SevenNet calculations at the SevenNet-0+D3(BJ) level supplied the surface energy and mean nearest-neighbour distance of the 8 films with (001) faces collected here.

| crystal | crystal structure | film | surface energy (J/m²) | mean nearest-neighbour distance (Å) |
|---|---|---|---|---|
| CsI(001) | rock salt | 15.3 Å | 0.11 | 3.82 |
| ReTeS(001) | F-43m | 5.1 Å | 0.64 | 2.46 |
| ZrSO(001) | P2_13 | 5.6 Å | 1.57 | 2.12 |
| MgO(001) | rock salt | 6.2 Å | 1.33 | 2.10 |
| TiO2(001) | I4_1/amd | 7.1 Å | 1.32 | 1.94 |
| AgReO4(001) | I4_1/a | 11.6 Å | 0.39 | 1.89 |
| MgSiO3(001) | Pnma | 4.8 Å | 1.62 | 1.78 |
| SiGeO4(001) | P2_1/c | 7.0 Å | 1.82 | 1.70 |

Of all the crystals listed, CsI(001) has the largest mean nearest-neighbour distance (3.82 Å) and SiGeO4(001) the smallest mean nearest-neighbour distance (1.70 Å). As a rule, though not without exceptions, the surface energy is lower where the mean nearest-neighbour distance is larger. ZrSO(001) and AgReO4(001) do not fit the pattern. The mean nearest-neighbour distance of ZrSO(001), 2.12 Å, is larger than that of AgReO4(001), 1.89 Å, but its surface energy is higher: 1.57 J/m² versus 0.39 J/m².